**Densities of states near the Fermi level for a set of crystals of three elements**

The table lists the densities of states near the Fermi level of 11 crystals of three elements, calculated with LDA in CP2K. The crystal structures had been relaxed beforehand with a different method, r2SCAN. The mean atomic mass in the table is not a result of the calculations. It follows directly from the chemical formula.

| crystal | DOS within 0.2 eV of the Fermi level (states/eV per atom) | mean atomic mass (u) |
|---|---|---|
| NaCd4As3 (R-3m) | 0.0 | 87 |
| Al3CoNi (Imm2) | 0.6 | 40 |
| Sc2CO (R-3m) | 0.1 | 29 |
| In4Ag5Sn (Cm) | 0.3 | 112 |
| Al3Cu2Ag (P2/m) | 0.3 | 53 |
| KAsTe2 (P4/mbm) | 0.7 | 92 |
| Zr6FeTe2 (P-62m) | 0.9 | 95 |
| RbFeCl3 (P6_3/mmc) | 1.1 | 50 |
| Pb2TeS (Fmmm) | 0.3 | 144 |
| SiSn2Pb (P2_1/m) | 0.1 | 118 |
| CuAgSn (I4/mmm) | 0.3 | 97 |

The data give no clear sign that the mean atomic mass depends on the density of states near the Fermi level.